## Calculated values: volume per atom, static permittivity and electronic permittivity of crystals that contain selenium

All values in the table were calculated with PBEsol in the unnamed plane-wave code and give the volume per atom, static permittivity and electronic permittivity of 7 crystals that contain selenium.

```
crystal      structure  volume per atom (Å³)  static relative permittivity  electronic relative permittivity
LiAlSe2          I-42d                  22.9                          7.47                               5.1
CaMg3Se4            Cm                  28.0                          7.42                               4.6
Ga4Te2SeS3          Cm                  25.9                          9.73                               7.0
Be4Se3O          P-43m                  13.9                          9.79                               6.2
NaLi2TaSe3S         Cm                  33.4                          4.04                               3.0
Ca2CdSe2F2       P-4m2                  19.5                         13.47                               5.3
Zn4BeSe5           I-4                  21.1                          9.84                               7.1
```

The volume per atom is largest for NaLi2TaSe3S (33.4 Å³) and smallest for Be4Se3O (13.9 Å³). Crystals with a larger volume per atom tend to have a lower static permittivity. Against this tendency, Ga4Te2SeS3 has a larger volume per atom than LiAlSe2 (25.9 Å³ and 22.9 Å³) and still a higher static permittivity (9.73 and 7.47).